Data for crystals of three elements: calculated volume per atom and elastic constant C33

We calculated the volume per atom and elastic constant C33 of 13 crystals of three elements with r2SCAN. The calculations were run in VASP, and the results are collected in the table below. The mean atomic mass is not a result of the calculations. It follows directly from the chemical formula.

```
crystal   structure  mean atomic mass (u)  volume per atom (Å³)  C33 (GPa)
LaAlO3         R-3c                    43                10.880        429
Sc2GaN3      I4/mmm                    34                10.898        370
AlIn2N3       P-3m1                    50                11.184        450
Y3GaN4         R-3m                    49                13.318        343
TlAgO2         R-3m                    86                16.317        263
LaPd2Sn      P4/mmm                   118                21.441        103
AlGa2As3      I-4m2                    65                22.830        117
MgHgS2        P-4m2                    72                24.247         67
SiGe2Sn       P-4m2                    73                24.829        115
Sn2TeS       P4/mmm                    99                28.767        130
GaAuTe2       I-42d                   130                30.022         70
In2BiSb       P-4m2                   140                36.877         56
LaTlTe2        R-3m                   150                38.309         46
```

The highest elastic constant C33 in the table belongs to AlIn2N3 (450 GPa). The lowest elastic constant C33 belongs to LaTlTe2 (46 GPa). Broadly, the volume per atom moves against the elastic constant C33: a higher elastic constant C33 mostly goes with a smaller volume per atom. One exception is Sn2TeS. Its elastic constant C33 is higher than that of LaPd2Sn (130 GPa against 103 GPa), yet its volume per atom is larger (28.767 Å³ against 21.441 Å³).